Calculated maximum gap near the Fermi level and maximum atomic spin moment of point defects in crystals that contain nitrogen

For 6 point defects in crystals that contain nitrogen, the table gives maximum gap near the Fermi level and maximum atomic spin moment. The values come from PBE calculations run in SIESTA 5.4.2. The structures used here had earlier been relaxed with r2SCAN.

| crystal | crystal structure | defect | max. gap near the Fermi level (eV) | max. spin moment of an atom (μB) |
|---|---|---|---|---|
| Li4HN | I4_1/a | C-doped, cell of 24 atoms | 0.97 | 0.61 |
| SiGe5N8 | I-4 | Ge vacancy (site 2 of 2), cell of 27 atoms | 1.40 | 0.64 |
| CaCN2 | R-3m | Cu interstitial, cell of 53 atoms | 1.99 | 0.16 |
| Si3N4 | P6_3/m | N vacancy (site 2 of 2), cell of 41 atoms | 2.39 | 0.20 |
| CsCSN | Pnma | 12.5% Sb | 2.79 | 0.71 |
| ScAlN2 | Cm | Mg-doped, cell of 24 atoms | 2.97 | 0.36 |

Maximum gap near the Fermi level ranges from 0.97 eV for C-doped Li4HN up to 2.97 eV for Mg-doped ScAlN2. In this table, maximum atomic spin moment and maximum gap near the Fermi level show no clear relation.